**Computed bulk modulus, Poisson's ratio and mean nearest-neighbour distance: crystals of space group I4/mmm**

Using VASP 6.6.1 with r2SCAN, we computed bulk modulus, Poisson's ratio and mean nearest-neighbour distance for 6 crystals of space group I4/mmm. The values follow.

\begin{tabular}{lrrr}
\hline
crystal & bulk modulus (GPa) & Poisson's ratio & mean nearest-neighbour distance (Å) \\
\hline
HfAl3 & 116 & 0.182 & 2.8099 \\
HfTaGe & 169 & 0.303 & 2.7470 \\
Ca4Bi2O & 50 & 0.222 & 2.7138 \\
ThOs2Ge2 & 180 & 0.298 & 2.6256 \\
V2In & 145 & 0.238 & 2.6290 \\
CrSi2 & 217 & 0.160 & 2.4464 \\
\hline
\end{tabular}

- A higher bulk modulus mostly goes with a smaller mean nearest-neighbour distance.
- This does not hold for HfAl3 and Ca4Bi2O. Although HfAl3 has the higher bulk modulus (116 GPa against 50 GPa), its mean nearest-neighbour distance of 2.8099 Å is larger than the 2.7138 Å of Ca4Bi2O.
- With 2.8099 Å, HfAl3 tops the table in mean nearest-neighbour distance. At the bottom is CrSi2, with 2.4464 Å.